**Band gaps of crystals of space group Pm that contain antimony**

This table holds calculated band gaps for 11 crystals of space group Pm that contain antimony. The method is mBJ, the program VASP. All structures had first been relaxed, using r2SCAN. The mean atomic mass follows directly from each formula.

```
crystal	band gap (eV)	mean atomic mass (u)
In8Sb3As2P3	0.20	95.41
In4SbAsP2	0.21	89.74
In3SbAsP	0.22	95.35
GaIn2Sb3	0.26	110.77
AlGaIn4Sb6	0.46	107.21
Al5In3Sb3As2P3	0.73	67.96
AlIn2Sb3	0.79	103.65
Al6Sb5P	1.22	66.81
Al8Sb3As2P3	1.33	51.49
Al6Sb3As2P	1.35	59.00
Al6Sb2As3P	1.41	55.10
```

Al6Sb2As3P has the largest band gap, 1.41 eV, and In8Sb3As2P3 the smallest, 0.20 eV. Mean atomic mass and band gap tend to move in opposite directions, a higher mean atomic mass mostly paired with a smaller band gap.

Compare GaIn2Sb3 with In8Sb3As2P3: mean atomic mass 110.77 u against 95.41 u, band gap 0.26 eV against 0.20 eV. The mean atomic mass of GaIn2Sb3 is higher, and still its band gap is larger. AlGaIn4Sb6 is a further exception: its mean atomic mass is higher than that of In4SbAsP2 (107.21 u against 89.74 u), yet its band gap is larger (0.46 eV against 0.21 eV). For the 7 crystals that contain indium, the mean band gap is 0.41 eV. For the rest it is 1.33 eV. Similar mean atomic mass does not mean similar band gap: Al5In3Sb3As2P3 and Al6Sb5P have 67.96 u and 66.81 u, but 0.73 eV and 1.22 eV.